Calculations with PBEsol in VASP 6.6.1 gave the bulk modulus and transverse speed of sound listed here for 11 crystals of space group C2/c. Mean atomic masses come from the formulas, not from the calculations.

```
crystal,bulk modulus (GPa),transverse speed of sound (km/s),mean atomic mass (u)
PtAs2,103.6,2.33,115
PdAs2,89.7,2.42,85
AlInSe2,22.2,1.64,75
FeAs4,112.4,3.40,71
NiAs2,90.8,2.73,70
BaS2,40.2,1.86,67
AlInS2,23.8,1.78,51
MgSe2O5,47.5,2.75,33
NaLiNb2O6,80.5,2.55,31
MgZnSi2O6,93.9,4.06,24
CaSi2O5,170.8,4.40,22
```

Crystals with a higher bulk modulus mostly have a higher transverse speed of sound as well. PtAs2 departs from this pattern relative to MgSe2O5. Its bulk modulus is higher, 103.6 GPa against 47.5 GPa, while its transverse speed of sound is lower, 2.33 km/s against 2.75 km/s. Of all entries, CaSi2O5 has the highest transverse speed of sound (4.40 km/s) and AlInSe2 the lowest (1.64 km/s).